We ran LDA calculations in GPAW 26.7.0 for 19 crystals that contain gold. The table shows the resulting densities of states near the Fermi level. Before these calculations, the structures were relaxed with a different method, r2SCAN. The mean atomic mass does not come from the calculations. You can get it from the formula alone.

```
crystal	structure	DOS within 0.2 eV of the Fermi level (states/eV per atom)	mean atomic mass (u)
GaAu	Pnma	0.239	133.35
InCuAu2	P4/mmm	0.289	143.08
LaCuAuGe2	I-4m2	0.277	108.94
AgAu2Sn	Pmm2	0.296	155.13
Au2SiP2	Cmcm	0.308	96.79
In2CuAu4Sn	Pmm2	0.344	149.97
MgZnAu6	P4/mmm	0.324	158.94
Ni3Au3Sn2	Pm	0.530	125.55
InCu2Au2Sn	I4mm	0.307	125.76
InAg7AuSn	Pm	0.314	118.56
Ag5Au4	I4/mmm	0.268	147.47
InCuAu2	I4/mmm	0.282	143.08
InAuSn2	P4/mmm	0.400	137.30
Cu4AuSn	C2	0.269	94.98
InCu2Au2Bi	I4mm	0.341	140.81
Mg5Au	R32	0.304	53.08
In4CuAu	P4/mmm	0.346	119.97
Ag2Au7	P-31m	0.259	177.17
MgAl2AgAu2	P-3m1	0.255	96.68
```

Density of states near the Fermi level and mean atomic mass seem unrelated in this set of crystals. Neither follows the other in a clear way. Take the 7 crystals that contain tin. On average, their density of states near the Fermi level is 0.351 states/eV per atom. The other crystals average 0.291 states/eV per atom. Of all crystals in the table, Ni3Au3Sn2 has the highest density of states near the Fermi level (0.530 states/eV per atom). GaAu has the lowest density of states near the Fermi level (0.239 states/eV per atom). Some of these crystals are known only on paper. These calculations do not tell us which ones can be made.